For this table I ran the unnamed code with PBE on 11 point defects in crystals that contain gallium and took their maximum shift of a host atom and outward shift of the neighbours from the output.

```
crystal	crystal structure	defect	max. shift of a host atom (Å)	mean outward shift of neighbours (Å)
GaInTe2	P4/mmm	In vacancy, cell of 31 atoms	0.043	0.02
GaIn6Sb7	R3m	In-on-Sb antisite (site 2 of 7), cell of 42 atoms	0.053	-0.03
Ga4In2Sb5P	Pm	P-on-Ga antisite (site 4 of 4), cell of 24 atoms	0.093	-0.01
Ga3AsP2	P3m1	Ga vacancy (next to 4 P), cell of 23 atoms	0.119	-0.05
Ga3AlN4	C2/m	Al vacancy, cell of 31 atoms	0.202	0.19
AlGa3P4	Amm2	P vacancy (next to 1 Al and 3 Ga), cell of 31 atoms	0.240	-0.18
Al3GaIn4Se12	R3	In vacancy (site 3 of 4), cell of 39 atoms	0.274	-0.13
AlGa3O6	Cm	O vacancy (site 3 of 6), cell of 39 atoms	0.313	-0.01
GaAlAs2	R3m	As vacancy (next to 3 Al and 1 Ga), cell of 63 atoms	0.349	-0.24
ScGa3O6	Cm	O vacancy (next to 2 Ga and 1 Sc), cell of 29 atoms	0.569	-0.06
Al2Ga4InSb7	Cm	Sb vacancy (site 2 of 7), cell of 27 atoms	0.931	-0.34
```

I see a general trend: a larger maximum shift of a host atom usually comes with a smaller outward shift of the neighbours. I'd point out the Al vacancy in Ga3AlN4 and the In-on-Sb antisite in GaIn6Sb7 as a counterexample. The Al vacancy in Ga3AlN4 has a maximum shift of a host atom of 0.202 Å and the In-on-Sb antisite in GaIn6Sb7 one of 0.053 Å, while their outward shifts of the neighbours are 0.19 Å and -0.03 Å, so the outward shift of the neighbours of the Al vacancy in Ga3AlN4 is larger.

The same happens with the O vacancy in AlGa3O6 and the Ga vacancy in Ga3AsP2. The maximum shift of a host atom is 0.313 Å for the O vacancy in AlGa3O6 and 0.119 Å for the Ga vacancy in Ga3AsP2, so the maximum shift of a host atom of the O vacancy in AlGa3O6 is larger, and still the outward shift of the neighbours of the O vacancy in AlGa3O6 (-0.01 Å) is larger than that of the Ga vacancy in Ga3AsP2 (-0.05 Å). The outward shift of the neighbours ranges from -0.34 Å for the Sb vacancy in Al2Ga4InSb7 up to 0.19 Å for the Al vacancy in Ga3AlN4.